SevenNet 0.13.0 was used to compute the minimum optical phonon frequency, mean nearest-neighbour distance and maximum zone-centre phonon frequency without LO shift of 13 crystals of four elements with SevenNet-0+D3(BJ). The table collects the results.

| crystal | structure | min. optical phonon at Γ (cm⁻¹) | mean nearest-neighbour distance (Å) | max. phonon at Γ, no LO shift (cm⁻¹) |
|---|---|---|---|---|
| ZrHfGe2O8 | I-4m2 | 93.8 | 1.82 | 863 |
| Li6LaYP4 | P2/m | 90.4 | 2.54 | 436 |
| LaLuY2O6 | P3m1 | 65.6 | 2.29 | 542 |
| Sr2SnPbO6 | C2/m | 56.6 | 2.17 | 658 |
| Cs2CdTe2O6 | R-3m | 47.0 | 2.14 | 733 |
| ZnBe2Cd3Se6 | P1 | 42.4 | 2.36 | 511 |
| Y4Zr3HfO14 | R-3m | 20.2 | 2.14 | 784 |
| GaInTeSe | P3m1 | 13.2 | 2.63 | 239 |
| In2Sb2Te5Se | R3m | 11.9 | 2.96 | 174 |
| KLaZr2O6 | Amm2 | -40.3 | 2.20 | 753 |
| Cs3Na3Br2O2 | Fmmm | -49.8 | 2.75 | 371 |
| AuBiAsBr | R3m | -63.0 | 2.61 | 262 |
| LaNbPb2O6 | Pmm2 | -121.5 | 2.10 | 801 |

- The mean nearest-neighbour distance and the maximum zone-centre phonon frequency without LO shift tend to move in opposite directions. Where the mean nearest-neighbour distance is larger, the maximum zone-centre phonon frequency without LO shift is usually lower.
- KLaZr2O6 and Sr2SnPbO6 go against the trend. The mean nearest-neighbour distance is 2.20 Å for KLaZr2O6 and 2.17 Å for Sr2SnPbO6. But the maximum zone-centre phonon frequency without LO shift is 753 cm⁻¹ for KLaZr2O6 and 658 cm⁻¹ for Sr2SnPbO6, so it is higher for KLaZr2O6.
- At the top for mean nearest-neighbour distance stands In2Sb2Te5Se, with 2.96 Å. At the bottom stands ZrHfGe2O8, with 1.82 Å.

Look for negative numbers among the phonon frequencies. Each one stands for an imaginary frequency. Its presence means this form of the crystal is not stable. Calculations like these cannot tell whether every one of these crystals can actually be made. Some exist only on paper.